Table of mean nearest-neighbour distance, formation energy and density for crystals of space group Fm-3m that contain nitrogen

Listed here are 10 crystals of space group Fm-3m that contain nitrogen and their mean nearest-neighbour distance, formation energy and density, each value calculated by VASP with PBE.

```
crystal    mean nearest-neighbour distance (Å)  formation energy (eV/atom)  density (g/cm³)
Sr6BiAsN2                               2.8112                      -0.867              5.0
Zr8C7N                                  2.3474                      -1.055              6.6
Ga8PN7                                  2.1724                       0.188              6.6
Sr6BiSbN2                               2.8350                      -0.899              5.1
Mn6FeIrN2                               2.0265                      -0.143              9.6
Zr8CN7                                  2.2980                      -1.676              7.1
Ti6AlTlN2                               2.2591                      -0.845              6.2
Sc6In2CN                                2.4408                      -0.921              4.7
Sr6BiPN2                                2.8008                      -0.820              4.8
ZrHf6TiN8                               2.2381                      -1.751             11.9
```

Crystals with a larger mean nearest-neighbour distance mostly have a lower density, with some exceptions. One exception: the mean nearest-neighbour distance of Sr6BiSbN2 is larger than that of Sc6In2CN, 2.8350 Å against 2.4408 Å, yet its density, 5.1 g/cm³, is higher than 4.7 g/cm³. Of all entries, Sr6BiSbN2 has the largest mean nearest-neighbour distance, 2.8350 Å, and Mn6FeIrN2 the smallest mean nearest-neighbour distance, 2.0265 Å. With mean nearest-neighbour distance at 2.2591 Å for Ti6AlTlN2 and 2.2381 Å for ZrHf6TiN8, density still separates them: 6.2 g/cm³ and 11.9 g/cm³.